For 12 indium-doped crystals, the change in volume per atom and distance to the site's neighbours were computed at the MACE-MPA-0 level with MACE 0.3.16. The results are collected in the table.

| crystal | crystal structure | defect | change in volume (%) | mean distance to neighbours (Å) |
|---|---|---|---|---|
| SiC | wurtzite | In-doped, cell of 36 atoms | 2.6 | 2.1416 |
| BaNi2As2O8 | R-3 | In-doped, cell of 52 atoms | 2.3 | 2.1571 |
| Ba2ZrSnO6 | Fm-3m | In-doped, cell of 40 atoms | 0.5 | 2.1675 |
| Ba2ZrPbO6 | P4/mmm | In-doped, cell of 40 atoms | 0.0 | 2.1733 |
| MoSiC2 | P-4m2 | In-doped, cell of 32 atoms | 1.3 | 2.2160 |
| Zn2CdS3 | I-4m2 | In-doped, cell of 30 atoms | -0.3 | 2.5097 |
| Cu2ZnSnS4 | I-42m | In-doped, cell of 32 atoms | 1.9 | 2.5181 |
| TiSi | Cmmm | In-doped, +0.8% biaxial strain in the (010) plane, cell of 32 atoms | 2.6 | 2.8452 |
| Ba5Al5Pb | P-6m2 | In-doped, cell of 33 atoms | 0.8 | 2.8702 |
| ScAgSn | P-62m | In-doped, cell of 27 atoms | 0.0 | 2.9076 |
| Ti2AlN | P6_3/mmc | In-doped, cell of 32 atoms | 1.2 | 2.9438 |
| AlGa | R-3m | In-doped, cell of 32 atoms | 1.9 | 2.9974 |

The 3 crystals that contain silicon have a mean change in volume per atom of 2.2 %, the others one of 0.9 %. The values in the table give no indication of a clear link between the change in volume per atom and the distance to the site's neighbours.